**Crystals of space group R-3m: Young's modulus, bulk modulus and band gap**

For 14 crystals of space group R-3m, we calculated the Young's modulus, bulk modulus and band gap with PBEsol in VASP, and the results are gathered in the table below.

| crystal | Young's modulus (GPa) | bulk modulus (GPa) | band gap (eV) |
|---|---|---|---|
| TiTa2B6 | 582.2 | 303.64 | 0.00 |
| YHfN2 | 401.5 | 228.14 | 0.00 |
| Mg3ZnGe2O8 | 236.8 | 175.56 | 2.34 |
| KScO2 | 167.3 | 106.83 | 3.59 |
| MgZnSe2 | 91.1 | 72.94 | 0.29 |
| YHg | 62.7 | 61.66 | 0.00 |
| BaSrMn2F12 | 67.5 | 60.46 | 2.23 |
| Mg2TeSe | 92.0 | 56.88 | 0.46 |
| LiPt2S3 | 39.9 | 49.74 | 0.78 |
| CsScSe2 | 64.0 | 42.47 | 1.15 |
| Cs2ZnS2O6 | 49.3 | 31.98 | 3.87 |
| CsNaF2 | 38.5 | 31.87 | 5.62 |
| K4CdP2 | 22.5 | 17.70 | 0.86 |
| Rb4ZnP2 | 20.0 | 16.35 | 0.77 |

Crystals with a higher bulk modulus mostly have a higher Young's modulus as well, although this is a tendency rather than a strict rule. An exception appears with YHg and Mg2TeSe. The Young's modulus of YHg is lower (62.7 GPa, against 92.0 GPa for Mg2TeSe), even though YHg has the higher bulk modulus (61.66 GPa, against 56.88 GPa). For the Young's modulus, the two extremes are TiTa2B6, at 582.2 GPa, and Rb4ZnP2, at 20.0 GPa.